Calculated band gap, ionisation energy and mean nearest-neighbour distance of films that contain phosphorus

Below, the band gap, ionisation energy and mean nearest-neighbour distance are listed for 9 films that contain phosphorus. These values were obtained from calculations with r2SCAN+D4 in the unnamed code.

| crystal | crystal structure | film | band gap (eV) | ionisation energy (eV) | mean nearest-neighbour distance (Å) |
|---|---|---|---|---|---|
| In5Sb2P3(11-20) | R3m | 8.7 Å | 1.3 | 5.11 | 2.6144 |
| AlGaAsP(010) | Cm | 17.7 Å | 1.3 | 5.55 | 2.3687 |
| Cd2PCl(11-20) | R3m | 8.6 Å | 1.3 | 5.51 | 2.4951 |
| In3P2N(11-20) | P3m1 | 3.9 Å | 1.9 | 5.66 | 2.2759 |
| Ga5AsP3N(100) | Imm2 | 3.8 Å | 0.9 | 5.18 | 2.1737 |
| BP(110) | zinc blende | 8.0 Å | 0.8 | 5.87 | 1.9200 |
| Ga2PN(11-20) | P3m1 | 5.3 Å | 1.4 | 5.60 | 1.9973 |
| AlP(10-10) | wurtzite | 13.4 Å | 2.1 | 5.90 | 2.3258 |
| Ba2Sr2P2O(100) | I4/mmm | 9.6 Å | 0.9 | 2.23 | 2.7730 |

The mean nearest-neighbour distance and the ionisation energy broadly run in opposite directions: the crystals with a larger mean nearest-neighbour distance mostly have a lower ionisation energy. This does not hold for AlP(10-10) and Ga2PN(11-20). The mean nearest-neighbour distance of AlP(10-10) is larger (2.3258 Å against 1.9973 Å), but its ionisation energy is higher, at 5.90 eV against 5.60 eV. The ionisation energy is highest for AlP(10-10) (5.90 eV) and lowest for Ba2Sr2P2O(100) (2.23 eV).